**Computed shear modulus, mean nearest-neighbour distance and minimum optical phonon frequency for crystals that contain manganese**

Using MACE at the MACE-MPA-0 level, I obtained the shear modulus, mean nearest-neighbour distance and minimum optical phonon frequency of 9 crystals that contain manganese, as listed below. I obtained the mean atomic mass from the formula of each crystal, not from the calculations.

| crystal | structure | shear modulus (GPa) | mean nearest-neighbour distance (Å) | mean atomic mass (u) | min. optical phonon at Γ (cm⁻¹) |
|---|---|---|---|---|---|
| Mn2Co3Ni3 | P-4m2 | 99.62 | 2.51 | 57.84 | 146.41 |
| MnFe2Co2Ni | P4/mmm | 71.40 | 2.47 | 57.20 | 135.93 |
| MnFe3Ni5Pt3 | Pmmm | 92.20 | 2.54 | 91.76 | 74.86 |
| Mn2Ni3Pt3 | Pmmm | 95.03 | 2.62 | 108.90 | 96.48 |
| La2Mn3Ir3Ge4 | P2/m | 57.28 | 2.64 | 109.15 | 46.18 |
| NbMnAlCo | F-43m | 95.50 | 2.58 | 58.44 | 210.94 |
| Mn3CdSe4 | P3m1 | 13.39 | 2.60 | 74.14 | 30.45 |
| MnFeB2 | P2_1/m | 178.67 | 1.95 | 33.10 | 189.62 |
| MnCo2Pd5 | Pm | 57.57 | 2.60 | 88.11 | 65.57 |

I find the highest minimum optical phonon frequency for NbMnAlCo (210.94 cm⁻¹) and the lowest for Mn3CdSe4 (30.45 cm⁻¹). In most cases, the crystal with the higher shear modulus also has the higher minimum optical phonon frequency. One counterexample is Mn2Co3Ni3 compared with NbMnAlCo. Its shear modulus is higher (99.62 GPa versus 95.50 GPa), while its minimum optical phonon frequency is lower (146.41 cm⁻¹ versus 210.94 cm⁻¹). Although Mn2Ni3Pt3 and NbMnAlCo have nearly equal shear moduli, 95.03 GPa and 95.50 GPa, their minimum optical phonon frequencies of 96.48 cm⁻¹ and 210.94 cm⁻¹ are clearly different.